# Calculated surface energy and band gap for films that contain selenium

The table below covers 8 films that contain selenium. The surface energy and band gap in it were calculated with PBEsol, using GPAW.

| crystal | crystal structure | film | surface energy (J/m²) | band gap (eV) |
|---|---|---|---|---|
| ScSe(001) | rock salt | 21.6 Å | 0.45 | 0.0 |
| Tl2BiSbSe4(010) | C2/m | 6.3 Å | 0.54 | 0.0 |
| LiAsSe2(010) | Cc | 5.4 Å | 0.16 | 0.9 |
| Cd2Hg3Te4Se(100) | Imm2 | 6.8 Å | 0.24 | 1.0 |
| Cd4Se3S(010) | Cm | 10.6 Å | 0.32 | 1.5 |
| MgCd2HgSe4(010) | Cm | 6.4 Å | 0.37 | 1.5 |
| MgCd2Se3(100) | I-4m2 | 10.7 Å | 0.40 | 1.6 |
| LiAgSe(100) | P2_1 | 8.2 Å | 0.44 | 1.6 |

For band gap and surface energy, there's no clear pattern across the table. For surface energy, the two ends are Tl2BiSbSe4(010) at 0.54 J/m² and LiAsSe2(010) at 0.16 J/m².